The values in the table are computed ones: the outward shift of the neighbours, defect formation energy and maximum shift of a host atom of 9 gallium vacancies, from PET-MAD-S 1.6+D3(BJ) runs in UPET.

| crystal | crystal structure | defect | mean outward shift of neighbours (Å) | defect formation energy (eV) | max. shift of a host atom (Å) |
|---|---|---|---|---|---|
| Ga4SeS3 | P3m1 | Ga vacancy (site 1 of 4), cell of 31 atoms | -0.63 | 2.80 | 1.8 |
| GaInTeSe | P3m1 | Ga vacancy (next to 1 Ga and 3 Se), cell of 31 atoms | -0.45 | 2.38 | 1.4 |
| GaIn3Se4 | P3m1 | Ga vacancy, cell of 31 atoms | -0.56 | 2.33 | 1.2 |
| GaS | R-3m | Ga vacancy, +2.4% biaxial strain in the (0001) plane, cell of 63 atoms | -0.60 | 0.66 | 1.2 |
| Ga2In2Se3S | P3m1 | Ga vacancy (site 2 of 2), cell of 31 atoms | -0.59 | 2.34 | 1.2 |
| ScGa3C3 | P6_3/mmc | Ga vacancy (4-fold site), cell of 55 atoms | 0.07 | 3.67 | 0.4 |
| Ga7Sb4As3 | Cm | Ga vacancy (site 4 of 7), cell of 27 atoms | -0.29 | 2.43 | 0.3 |
| GaAlSb2 | R3m | Ga vacancy, cell of 27 atoms | -0.30 | 2.65 | 0.3 |
| GaCuSe2 | I-42d | Ga vacancy, cell of 31 atoms | -0.16 | 2.54 | 0.2 |

The outward shift of the neighbours spans the range from -0.63 Å for the Ga vacancy in Ga4SeS3 to 0.07 Å for the Ga vacancy in ScGa3C3. The outward shift of the neighbours and the maximum shift of a host atom broadly run against each other here. Where the outward shift of the neighbours is larger, the maximum shift of a host atom is mostly smaller. The tendency does not hold for the Ga vacancy in GaInTeSe and the Ga vacancy in GaS. The outward shift of the neighbours of the Ga vacancy in GaInTeSe is larger, -0.45 Å compared with -0.60 Å, but its maximum shift of a host atom, 1.4 Å, is larger than that of the Ga vacancy in GaS, 1.2 Å.

Each defect is neutral, and its energy is counted for atoms exchanged with the pure elements.